Values of mean nearest-neighbour distance, density, minimum optical phonon frequency and maximum zone-centre phonon frequency without LO shift in crystals that contain oxygen

The table lists the mean nearest-neighbour distance, density, minimum optical phonon frequency and maximum zone-centre phonon frequency without LO shift of 10 crystals that contain oxygen, calculated with SevenNet-0 in SevenNet.

| crystal | structure | mean nearest-neighbour distance (Å) | density (g/cm³) | min. optical phonon at Γ (cm⁻¹) | max. phonon at Γ, no LO shift (cm⁻¹) |
|---|---|---|---|---|---|
| TiRuO4 | P-42_1m | 1.95 | 5.39 | 102.5 | 703.94 |
| CeGeO4 | I4_1/a | 1.88 | 6.16 | 117.3 | 685.97 |
| YCuO2 | R-3m | 1.95 | 4.86 | 118.0 | 688.87 |
| FeSnBi2O6 | Cm | 2.07 | 7.74 | -65.0 | 597.29 |
| TaPO4 | Cmcm | 1.64 | 6.78 | 113.7 | 972.24 |
| Hf2NbGeO8 | C2/m | 2.16 | 8.27 | -160.2 | 615.78 |
| Ca2ZnCl2O2 | I4/mmm | 2.35 | 3.51 | 96.5 | 581.83 |
| ZnAlInO4 | R3m | 1.97 | 5.52 | 88.4 | 642.44 |
| Si3SnO8 | Fmm2 | 1.64 | 2.25 | -129.2 | 1160.96 |
| YMn2O4 | C2/c | 2.05 | 4.64 | 73.3 | 551.04 |

As the mean nearest-neighbour distance increases, the maximum zone-centre phonon frequency without LO shift tends to decrease. Hf2NbGeO8 has a larger mean nearest-neighbour distance than YMn2O4 (2.16 Å against 2.05 Å), yet its maximum zone-centre phonon frequency without LO shift is higher, at 615.78 cm⁻¹ against 551.04 cm⁻¹. Imaginary phonon frequencies are listed as negative values in the table. Their presence shows that the structure is not stable in this form.